Crystals that contain bromine: computed maximum zone-centre phonon frequency without LO shift, minimum direct gap, volume per atom and effective hole mass

The table lists 7 crystals that contain bromine. For each, the maximum zone-centre phonon frequency without LO shift, minimum direct gap, volume per atom and effective hole mass come from vdW-DF-cx calculations run in SIESTA 5.4.2.

| crystal | max. phonon at Γ, no LO shift (cm⁻¹) | minimum direct gap (eV) | volume per atom (Å³) | hole mass (mₑ) |
|---|---|---|---|---|
| Sc2H3Br3 (R32) | 1483.7 | 2.06 | 15.963 | 0.52 |
| BiSbBr6 (C2) | 184.5 | 2.29 | 35.097 | 2.15 |
| LiAsBr4 (C2/m) | 313.2 | 2.04 | 26.723 | 0.95 |
| CaBr2 (Pnnm) | 215.1 | 4.51 | 32.243 | 0.93 |
| Cs5Br2Cl3 (Cmmm) | 146.0 | 5.10 | 35.491 | 1.26 |
| Sc2Br3Cl3 (R3) | 334.3 | 3.13 | 26.502 | 1.06 |
| Sc2I3Br3 (R3) | 278.9 | 2.21 | 32.123 | 0.64 |

Sc2H3Br3 has the highest maximum zone-centre phonon frequency without LO shift in the table (1483.7 cm⁻¹). The lowest maximum zone-centre phonon frequency without LO shift belongs to Cs5Br2Cl3 (146.0 cm⁻¹). There is no exception here: the order by maximum zone-centre phonon frequency without LO shift is the order by volume per atom reversed.